# Work function, surface energy, maximum atomic spin moment and mean nearest-neighbour distance in a set of films with (11-20) faces

This table covers 6 films with (11-20) faces. For each crystal it gives the work function, surface energy, maximum atomic spin moment and mean nearest-neighbour distance. The values come from calculations with PBEsol, run in GPAW.

| crystal | crystal structure | film | work function (eV) | surface energy (J/m²) | max. spin moment of an atom (μB) | mean nearest-neighbour distance (Å) |
|---|---|---|---|---|---|---|
| NaCrS2(11-20) | P-3m1 | 3.5 Å | 4.7 | 0.6 | 2.6 | 2.3844 |
| CoRh(11-20) | R-3m | 5.2 Å | 4.6 | 2.6 | 2.0 | 2.4541 |
| MnCdSeS(11-20) | R3m | 5.7 Å | 4.5 | 0.7 | 4.0 | 2.5061 |
| VSe(11-20) | NiAs type | 5.5 Å | 4.4 | 0.8 | 1.5 | 2.3663 |
| AlCo(11-20) | R-3m | 9.4 Å | 4.2 | 2.1 | 1.1 | 2.4273 |
| KCrS2(11-20) | R-3m | 3.6 Å | 3.3 | 0.4 | 2.7 | 2.4914 |

Where the maximum atomic spin moment is larger, the mean nearest-neighbour distance is usually larger too. NaCrS2(11-20) and CoRh(11-20) go against this tendency. The maximum atomic spin moment of NaCrS2(11-20) is larger, at 2.6 μB against 2.0 μB. Yet its mean nearest-neighbour distance is smaller, at 2.3844 Å against 2.4541 Å. The mean nearest-neighbour distance ranges from 2.3663 Å for VSe(11-20) to 2.5061 Å for MnCdSeS(11-20).